For 13 crystals that contain tin, the band gap, effective electron mass and volume per atom were calculated with LDA using VASP, and the results are collected in the following table.

| crystal | band gap (eV) | electron mass (mₑ) | volume per atom (Å³) |
|---|---|---|---|
| Hf2GeSnO8 (Pm) | 2.8 | 0.5 | 10.79 |
| HfSnPb2O6 (P4/mmm) | 2.4 | 0.3 | 13.38 |
| ZrGe2SnO6 (R3m) | 2.3 | 0.7 | 13.65 |
| Ti2SnPb3O9 (Pmm2) | 2.1 | 0.6 | 12.55 |
| HfGeSn2O8 (P-1) | 2.1 | 0.3 | 11.28 |
| CaSn2PbO6 (P4/mmm) | 1.9 | 0.3 | 12.97 |
| SnO2 (P6_3/mmc) | 1.8 | 0.3 | 28.34 |
| Ge5SnN8 (R-3m) | 1.5 | 0.2 | 10.30 |
| K2SnAs2S6 (P-3) | 1.3 | 0.5 | 24.16 |
| HfPtSn (half-Heusler) | 1.0 | 0.8 | 20.55 |
| Ge3Sn3N8 (Pm) | 0.8 | 0.2 | 13.79 |
| MgGe2SnN4 (Cm) | 0.8 | 0.6 | 13.03 |
| SrAl2SnO6 (R32) | 0.8 | 0.3 | 10.10 |

A similar volume per atom does not guarantee a similar band gap. For ZrGe2SnO6 the two values are 13.65 Å³ and 2.3 eV, and for Ge3Sn3N8 they are 13.79 Å³ and 0.8 eV. The band gap does not follow the volume per atom in any evident way here. Averaged over the 8 crystals that contain oxygen, the band gap is 2.0 eV. For the remaining crystals the mean is 1.1 eV.